# Calculated maximum gap near the Fermi level and maximum atomic spin moment for point defects in crystals that contain oxygen

Calculated with PBE+D3(BJ) in CP2K: maximum gap near the Fermi level and maximum atomic spin moment for 13 point defects in crystals that contain oxygen. Geometries come from an earlier relaxation with PBE.

| crystal | crystal structure | defect | max. gap near the Fermi level (eV) | max. spin moment of an atom (μB) |
|---|---|---|---|---|
| SiO2 | I-42d | middle pair of N dopants, cell of 24 atoms | 5.011 | 0.91 |
| NaAlO2 | R-3m | Na-on-Al antisite, +1.2% biaxial strain in the (0001) plane, cell of 28 atoms | 4.588 | 0.26 |
| SiGeO4 | C222_1 | F interstitial, cell of 25 atoms | 3.442 | 0.59 |
| Al3GaO6 | R3 | 8.33% Sn | 3.093 | 0.63 |
| Mg5Zn2O7 | C2/m | Zn vacancy, cell of 27 atoms | 3.090 | 0.34 |
| Si2N2O | Cmc2_1 | Bi-doped, cell of 30 atoms | 2.805 | 0.28 |
| Ga3PO7 | R3m | Ga vacancy, cell of 32 atoms | 2.594 | 0.78 |
| SnO2 | – | 14.3% In, sheet | 2.429 | 0.16 |
| LuBO3 | R-3c | Ge-doped, cell of 30 atoms | 2.196 | 0.60 |
| LiIO3 | P6_3 | Li-on-I antisite, cell of 30 atoms | 2.159 | 0.22 |
| ZnGeO3 | R-3 | 12.5% Ga | 1.991 | 0.09 |
| LaCuO2 | R-3m | La-on-Cu antisite, cell of 32 atoms | 1.645 | 0.00 |
| ZnIn2O4 | spinel | Zn-on-In antisite, cell of 28 atoms | 0.834 | 0.14 |

On the whole, maximum atomic spin moment follows maximum gap near the Fermi level: the larger the maximum gap near the Fermi level, the larger the maximum atomic spin moment, with exceptions. One exception: the maximum gap near the Fermi level of the Na-on-Al antisite in NaAlO2 is larger than that of the Ga vacancy in Ga3PO7, 4.588 eV against 2.594 eV, yet its maximum atomic spin moment, 0.26 μB, is smaller than 0.78 μB.